# Calculated mean nearest-neighbour distance and formation energy of crystals that contain zirconium

The table collects calculated mean nearest-neighbour distance and formation energy for 15 crystals that contain zirconium. The method was PBE, and the program VASP.

```
crystal              mean nearest-neighbour distance (Å)  formation energy (eV/atom)
ZrHf5C6 (C2/m)                                      2.32                     -0.9978
BaZr2PbO6 (P4/mmm)                                  2.27                     -2.8776
Zr2GeO6 (I4/mmm)                                    2.17                     -2.5156
SrCaZr2O6 (Amm2)                                    2.12                     -3.2396
Zr2Hf4C3N3 (Cm)                                     2.27                     -1.4254
Sr5Zr3Si8 (C2)                                      2.71                     -0.3897
ZrTeO4F2 (Pmmm)                                     1.96                     -1.9952
Zr2NbO6 (P-3m1)                                     2.18                     -3.0158
ZrSn3Te2S6 (Cm)                                     2.64                     -0.5323
ZrHf2TaO8 (Pmm2)                                    2.06                     -3.1789
ZrHf3N4 (R-3m)                                      2.26                     -1.7611
ZrSn3TeS7 (R3m)                                     2.63                     -0.5621
ZrHf2Ti3C2N4 (Amm2)                                 2.16                     -1.4667
ZrSiO4 (C222_1)                                     1.74                     -2.9972
ZrMoS5 (Pm)                                         2.38                     -0.5759
```

The largest mean nearest-neighbour distance in the table belongs to Sr5Zr3Si8, at 2.71 Å, and the smallest to ZrSiO4, at 1.74 Å. As a rule, though not always, the crystals whose mean nearest-neighbour distance is larger are also those whose formation energy is higher. Not every pair fits, however. For BaZr2PbO6 and ZrHf2Ti3C2N4 the mean nearest-neighbour distance is 2.27 Å and 2.16 Å, and the formation energy is -2.8776 eV/atom and -1.4667 eV/atom, so the larger mean nearest-neighbour distance here goes with the lower formation energy. A similar mean nearest-neighbour distance does not mean a similar formation energy. For Zr2NbO6 the values are 2.18 Å and -3.0158 eV/atom, for ZrHf2Ti3C2N4 they are 2.16 Å and -1.4667 eV/atom.